Volume per atom, density and density of states near the Fermi level of crystals that contain iridium

Tabulated are calculated volume per atom, density and density of states near the Fermi level (PBE, SIESTA) for 10 crystals that contain iridium.

| crystal | structure | volume per atom (Å³) | density (g/cm³) | DOS within 0.2 eV of the Fermi level (states/eV per atom) |
|---|---|---|---|---|
| IrTe2 | CdI2 type | 26.11 | 9.48 | 0.66 |
| Al2Cd4CuIr | R3m | 20.02 | 7.88 | 0.38 |
| Ta5NbPtIr | Pmm2 | 17.31 | 16.60 | 0.73 |
| IrMo3 | Pmm2 | 15.49 | 12.86 | 1.07 |
| IrRuGe2 | Pmc2_1 | 15.45 | 11.79 | 0.45 |
| CoIrSi4 | R-3m | 14.35 | 7.01 | 0.37 |
| Ir3Ru7 | P3m1 | 14.00 | 15.23 | 0.85 |
| CoIr3 | Pmmm | 13.68 | 19.28 | 1.11 |
| NiIrSiGe | P4mm | 13.67 | 10.68 | 0.40 |
| Al4NiCu2Ir | Pmmm | 13.23 | 7.62 | 0.34 |

Where the density of states near the Fermi level is higher, the density is usually higher too. The trend does not hold for IrMo3 and Ta5NbPtIr: with a higher density of states near the Fermi level (1.07 states/eV per atom against 0.73 states/eV per atom), IrMo3 has a lower density (12.86 g/cm³ against 16.60 g/cm³). The density of states near the Fermi level is highest for CoIr3, at 1.11 states/eV per atom, and lowest for Al4NiCu2Ir, at 0.34 states/eV per atom.